## Computed band gap, electron affinity and ionisation energy of films with (010) faces

Here is a table of 10 films with (010) faces with their band gap, electron affinity and ionisation energy, all calculated with RPBE in VASP. All structures used here come from an earlier relaxation with PBEsol.

```
crystal	crystal structure	film	band gap (eV)	electron affinity (eV)	ionisation energy (eV)
PtI2(010)	P2_1/c	8.5 Å	0.635	4.7	5.382
Ta2O5(010)	Cmmm	19.5 Å	1.002	4.4	5.433
Nb2O5(010)	Pmmn	12.9 Å	1.279	4.3	5.625
Ge2SeS(010)	Cm	3.8 Å	1.081	3.8	4.848
TaAlO4(010)	C2/c	5.0 Å	3.231	3.3	6.573
YTaO4(010)	P2_1/c	4.9 Å	4.457	3.0	7.479
HfO2(010)	P2_1/c	10.4 Å	1.669	1.8	3.462
PbF2(010)	Pnma	5.8 Å	4.389	1.6	5.947
Rb2S(010)	Pnma	10.1 Å	1.470	1.3	2.774
CaH2(010)	Pnma	5.3 Å	3.050	1.2	4.247
```

Looking at the electron affinity, the range runs from 1.2 eV for CaH2(010) up to 4.7 eV for PtI2(010). In most cases, a crystal whose electron affinity is larger has a band gap that is smaller. TaAlO4(010) and Rb2S(010) are a case where the trend breaks. Although TaAlO4(010) has the larger electron affinity, at 3.3 eV versus 1.3 eV, its band gap is larger, at 3.231 eV versus 1.470 eV.